Table of formation energy and density for crystals of space group C2/m

The following table covers 8 crystals of space group C2/m and gives their formation energy and density as calculated with PBE in VASP 6.6.1.

| crystal | formation energy (eV/atom) | density (g/cm³) |
|---|---|---|
| Fe2Ni3 | -0.0176 | 8.50 |
| Mg2Ag5 | -0.1806 | 7.73 |
| GaAuS2 | -0.1615 | 7.44 |
| Zr5NbN6 | -1.6376 | 7.36 |
| MnPbTe2 | -0.2228 | 7.29 |
| TiWO4 | -2.4251 | 6.90 |
| Ge6Se5S | -0.2066 | 5.36 |
| Y4NbBi2SbS14 | -1.0143 | 4.40 |

In general, where the density is higher, the formation energy is higher too. Compare Zr5NbN6 and Ge6Se5S. The density of Zr5NbN6 is higher, 7.36 g/cm³ against 5.36 g/cm³, yet its formation energy of -1.6376 eV/atom is lower than the -0.2066 eV/atom of Ge6Se5S. Fe2Ni3 tops the table in formation energy with -0.0176 eV/atom. TiWO4 sits at the bottom with -2.4251 eV/atom.